**Elastic constant C11, mean nearest-neighbour distance and elastic constant C13 of crystals that contain zirconium**

This page collects calculated elastic constant C11, mean nearest-neighbour distance and elastic constant C13 for 10 crystals that contain zirconium. The calculations were carried out in the unnamed plane-wave code at the PBE level.

| crystal | structure | C11 (GPa) | mean nearest-neighbour distance (Å) | C13 (GPa) |
|---|---|---|---|---|
| Zr3NbO8 | I4/mmm | 494 | 2.191 | 113.99 |
| ZrTaN2 | P-3m1 | 486 | 2.253 | 140.47 |
| ZrTa2N3 | P-62m | 484 | 2.156 | 136.29 |
| ZrTiC2 | P4/mmm | 443 | 2.265 | 106.81 |
| LaZr2CuO6 | P4/mmm | 284 | 2.220 | 112.80 |
| Ba3ZrHf2O9 | P-3m1 | 278 | 2.279 | 95.00 |
| Ba2ZrSnO6 | P4/mmm | 268 | 2.264 | 79.57 |
| ZrTiInN | P-6m2 | 239 | 2.396 | 88.22 |
| Ba3Zr2O7 | I4/mmm | 236 | 2.274 | 68.48 |
| Cs2ZrBr2F4 | P4/mmm | 57 | 2.630 | 2.25 |

In general, the mean nearest-neighbour distance is smaller where the elastic constant C11 is higher. An exception is found for Zr3NbO8 and ZrTa2N3: the elastic constant C11 of Zr3NbO8 is higher (494 GPa against 484 GPa), yet its mean nearest-neighbour distance is larger (2.191 Å against 2.156 Å). Among the listed crystals, the mean nearest-neighbour distance is largest for Cs2ZrBr2F4, at 2.630 Å, and smallest for ZrTa2N3, at 2.156 Å.